Calculated values: density, lattice parameter a, band gap and lattice parameter b of crystals of space group Aem2 that contain selenium

The following table gives calculated density, lattice parameter a, band gap and lattice parameter b for 7 crystals of space group Aem2 that contain selenium. The calculations used PBEsol as implemented in GPAW. Band gaps calculated with PBEsol are usually smaller than measured values.

```
crystal       density (g/cm³)   a (Å)  band gap (eV)  b (Å)
ZnCu2GeSe4                5.6  7.8793           0.00   7.88
ZnIn2Se4                  5.5  8.0206           0.85   8.03
CdCu2SnTeSe3              5.9  8.3607           0.00   8.34
ZnGa2Se4                  5.2  7.7917           1.20   7.79
CdAg2GeSe4                5.8  8.4339           0.00   8.44
CdAg2SnSe4                5.8  8.4752           0.00   8.60
GaInHgSe4                 6.3  8.0802           0.25   7.99
```

The lattice parameter b is largest for CdAg2SnSe4, with 8.60 Å, and smallest for ZnGa2Se4, with 7.79 Å. In most pairs of crystals, the one whose lattice parameter a is larger also has the larger lattice parameter b.

One departure from the trend concerns GaInHgSe4 and ZnIn2Se4. The lattice parameter a is 8.0802 Å for GaInHgSe4 and 8.0206 Å for ZnIn2Se4, while the lattice parameter b is 7.99 Å and 8.03 Å respectively, so the lattice parameter b of GaInHgSe4 is smaller. The mean lattice parameter b is 8.46 Å for the 3 crystals that contain cadmium and 7.92 Å for all other crystals in the table.